# Computed density of states near the Fermi level and mean nearest-neighbour distance across films with (10-10) faces

This table contains 8 films with (10-10) faces and their density of states near the Fermi level and mean nearest-neighbour distance, each calculated with PBE in the unnamed code.

```
crystal,crystal structure,film,DOS within 0.2 eV of the Fermi level (states/eV per atom),mean nearest-neighbour distance (Å)
Co3Mo(10-10),P6_3/mmc,8.8 Å,0.918,2.456
BaCu(10-10),P6_3/mmc,11.6 Å,0.786,2.857
TiReSi(10-10),P-62m,7.9 Å,0.803,2.497
NbMoAs2(10-10),P-3m1,11.5 Å,0.583,2.533
CoRh(10-10),R-3m,6.1 Å,1.581,2.503
NiPdSi(10-10),P-62m,21.3 Å,0.294,2.365
CrSb(10-10),NiAs type,7.0 Å,0.446,2.713
TaVC2(10-10),R-3m,4.4 Å,0.581,1.982
```

Sorting by the density of states near the Fermi level does not bring the mean nearest-neighbour distance into any recognizable order. CoRh(10-10) shows the highest density of states near the Fermi level, 1.581 states/eV per atom, while NiPdSi(10-10) shows the lowest density of states near the Fermi level, 0.294 states/eV per atom.